In this table, 12 films with (100) faces appear with their mean nearest-neighbour distance and surface energy. None of the numbers were measured. All were calculated with PBEsol in the unnamed plane-wave code.

<table>
<tr><th>crystal</th><th>crystal structure</th><th>film</th><th>mean nearest-neighbour distance (Å)</th><th>surface energy (J/m²)</th></tr>
<tr><td>Pb3Te2S(100)</td><td>I4/mmm</td><td>4.5 Å</td><td>2.90</td><td>0.21</td></tr>
<tr><td>AlSb(100)</td><td>Cmcm</td><td>8.2 Å</td><td>2.75</td><td>0.63</td></tr>
<tr><td>LiInO2(100)</td><td>I4_1/amd</td><td>8.7 Å</td><td>2.13</td><td>0.80</td></tr>
<tr><td>Zn4TeSe2S(100)</td><td>I-42m</td><td>14.2 Å</td><td>2.36</td><td>0.86</td></tr>
<tr><td>Ca4Bi2O(100)</td><td>I4/mmm</td><td>7.0 Å</td><td>2.68</td><td>0.95</td></tr>
<tr><td>Sr2Cu3O5(100)</td><td>Cmmm</td><td>7.8 Å</td><td>1.98</td><td>0.95</td></tr>
<tr><td>PdRuGe2(100)</td><td>P2_1</td><td>14.5 Å</td><td>2.50</td><td>1.12</td></tr>
<tr><td>Ag8Au(100)</td><td>I4/mmm</td><td>12.9 Å</td><td>2.81</td><td>1.19</td></tr>
<tr><td>Ga2O3(100)</td><td>Pbcn</td><td>7.4 Å</td><td>1.89</td><td>1.20</td></tr>
<tr><td>ThCoSi3(100)</td><td>I4mm</td><td>6.2 Å</td><td>2.39</td><td>1.60</td></tr>
<tr><td>Ta4W(100)</td><td>I4/m</td><td>3.6 Å</td><td>2.65</td><td>3.12</td></tr>
<tr><td>TiMo8(100)</td><td>I4/mmm</td><td>9.4 Å</td><td>2.60</td><td>3.76</td></tr>
</table>

Sorting the entries by surface energy does not put them in any recognisable order of mean nearest-neighbour distance. Of all entries, TiMo8(100) has the highest surface energy (3.76 J/m²) and Pb3Te2S(100) the lowest (0.21 J/m²). A close match in surface energy does not mean a close match in mean nearest-neighbour distance. Ag8Au(100) has 1.19 J/m² and Ga2O3(100) 1.20 J/m², yet the mean nearest-neighbour distance is 2.81 Å for the one and 1.89 Å for the other.